Here we collect 13 films with (101) faces together with their surface energy and mean nearest-neighbour distance. Every value was calculated with EAM, using LAMMPS.

```
crystal,crystal structure,film,surface energy (J/m²),mean nearest-neighbour distance (Å)
Cu2Ag3(101),P4/nmm,5.6 Å,1.18,2.65
NiMo(101),P4/nmm,10.9 Å,2.08,2.54
Ti2Ag(101),I4/mmm,11.4 Å,1.36,2.84
TiMo5(101),P4/mmm,6.0 Å,2.30,2.71
PdPt(101),P4/mmm,6.7 Å,1.90,2.67
Zr2Ni(101),I4/mcm,6.0 Å,1.90,2.67
CoPt(101),P4/mmm,8.7 Å,2.41,2.57
FeNi(101),P4/mmm,6.2 Å,1.54,2.49
Al2Cu(101),I4/mcm,9.4 Å,1.22,2.51
Al3Cu2(101),I4/mmm,5.4 Å,1.37,2.52
AgAu(101),P4/mmm,7.0 Å,0.95,2.78
WMo8(101),I4/mmm,8.9 Å,2.57,2.69
Ta2Mo5(101),I4/mmm,9.4 Å,2.54,2.73
```

If we sort the crystals by surface energy, their mean nearest-neighbour distance follows no clear pattern.